### Results for crystals of four elements: band gaps

The table lists band gaps for 12 crystals of four elements, calculated with evGW0@r2SCAN in VASP 6.6.1. The geometries of the crystals come from an earlier relaxation with r2SCAN. The mean atomic mass depends only on the formula of a crystal and is therefore not part of the calculated results.

\begin{tabular}{lrrr}
\hline
crystal & structure & band gap (eV) & mean atomic mass (u) \\
\hline
Zn3CdTe2Se2 & P3m1 & 1.08 & 90.21 \\
GaAg2BiS4 & I-42m & 1.40 & 77.84 \\
InCu2BSe4 & I-4 & 1.41 & 71.08 \\
Al3In2As4P & Imm2 & 1.92 & 64.12 \\
ScGaAg2S4 & I-42m & 2.96 & 57.33 \\
LaYIn2O6 & P4/mmm & 3.19 & 55.35 \\
TaNbIn2O8 & P2 & 5.27 & 52.62 \\
MgZn2SeS2 & P3m1 & 3.33 & 49.69 \\
InCu2BS4 & I-4 & 1.97 & 47.62 \\
SrCaSn2O6 & P4/mmm & 3.86 & 46.11 \\
BaCaTi2O6 & P4/mmm & 3.60 & 36.91 \\
InCuSi2O6 & R3 & 2.34 & 33.05 \\
\hline
\end{tabular}

Among these crystals, TaNbIn2O8 has the largest band gap, 5.27 eV, and Zn3CdTe2Se2 has the smallest, 1.08 eV. As a rule, though not without exceptions, the mean atomic mass is lower for crystals whose band gap is larger. The tendency does not hold for TaNbIn2O8 and InCuSi2O6. Although the band gap of TaNbIn2O8 is larger (5.27 eV compared with 2.34 eV), its mean atomic mass of 52.62 u is higher than the 33.05 u of InCuSi2O6. The comparison of LaYIn2O6 with InCu2BS4 also runs against the tendency. The band gap of LaYIn2O6 is larger (3.19 eV versus 1.97 eV), but its mean atomic mass is higher (55.35 u versus 47.62 u). Averaged over the 5 crystals that contain oxygen, the band gap is 3.65 eV, while the remaining crystals average 2.01 eV.